## Table of net spin moments per atom for crystals of two elements

Ran 9 crystals of two elements in SIESTA 5.4.2 with PBEsol. The table lists the resulting net spin moments per atom. Crystal structures: relaxed with PBE first. The values here were calculated on those. The mean atomic mass column comes from the formula, not from the calculations.

| crystal | structure | mean atomic mass (u) | net moment per atom (μB) |
|---|---|---|---|
| CuO2 | Fd-3m | 32 | 0.000 |
| Cr4O5 | Cmcm | 32 | 1.493 |
| Cu3O4 | Fd-3m | 36 | 0.001 |
| Fe4Ni | Fmmm | 56 | 2.112 |
| Fe4Co | I4/m | 56 | 2.369 |
| CoCu | P-3m1 | 61 | 0.000 |
| MnGe | P2_13 | 64 | 0.999 |
| CoSe2 | Pa-3 | 72 | 0.175 |
| LuNi5 | P6/mmm | 78 | 0.267 |

Net spin moment per atom shows no clear dependence on mean atomic mass in these rows. The 3 crystals that contain copper average 0.000 μB in net spin moment per atom. The others average 1.236 μB.